Calculated distance to the site's neighbours and change in volume per atom of point defects in crystals that contain sulfur

The table below lists the distance to the site's neighbours and change in volume per atom of 9 point defects in crystals that contain sulfur, calculated with rVV10 in the unnamed plane-wave code.

| crystal | crystal structure | defect | mean distance to neighbours (Å) | change in volume (%) |
|---|---|---|---|---|
| ZrS2 | CdI2 type | Cd-doped, cell of 27 atoms | 2.73 | −2.1 |
| MoSeS | P-6m2 | P-doped, cell of 24 atoms | 2.41 | −1.0 |
| NbS2 | P6_3/mmc | Sb-doped, cell of 24 atoms | 2.67 | 3.6 |
| TaS2 | R-3m | Sb-doped, cell of 24 atoms | 2.62 | 4.1 |
| PtS2 | CdI2 type | 25% V | 2.42 | −0.7 |
| ZrHfTiS6 | P3m1 | Sb-doped, cell of 36 atoms | 2.88 | 1.4 |
| Bi2Te2S | R-3m | 25% Si | 3.01 | −1.7 |
| Mo2Te3S | Cm | 16.7% P | 2.44 | −5.2 |
| Bi3Te2S | P-3m1 | 25% Se | 3.15 | −2.5 |

Sorting by distance to the site's neighbours does not sort the crystals by change in volume per atom in any clear way, so the two seem unrelated in this table. Sb-doped TaS2 has the largest change in volume per atom, 4.1 %, and Mo2Te3S with 16.7% P the smallest, −5.2 %.